This entry covers 11 crystals of space group Cm. Their volume per atom, minimum direct gap, density and formation energy come from PBE calculations run in SIESTA.

```
crystal     volume per atom (Å³)  minimum direct gap (eV)  density (g/cm³)  formation energy (eV/atom)
HfTa2PbSe8                29.691                      0.8              6.4                       -0.65
Ga5InN6                   12.564                      1.1              6.0                       -0.46
TaAl2SbO8                 12.313                      2.3              5.4                       -2.37
Zn3HgS4                   22.101                      1.3              4.9                       -0.68
AlGa2As3N6                14.110                      1.2              4.7                       -0.19
Ga5InP6                   22.196                      1.1              4.0                       -0.37
Si7Ge5                    22.157                      0.6              3.5                        0.02
Rb2BrClO6                 18.409                      3.6              3.4                       -0.77
InB2PN2                   15.757                      0.9              3.4                       -0.23
AlGa2P3                   21.238                      1.5              3.4                       -0.48
AlGaS3                    19.927                      1.2              3.2                       -0.83
```

In general, where the formation energy is higher, the minimum direct gap is smaller, with some exceptions. AlGa2As3N6 and HfTa2PbSe8 go against this: AlGa2As3N6 has a formation energy of -0.19 eV/atom and HfTa2PbSe8 one of -0.65 eV/atom, but the minimum direct gap is 1.2 eV for AlGa2As3N6 and 0.8 eV for HfTa2PbSe8, so that of AlGa2As3N6 is larger.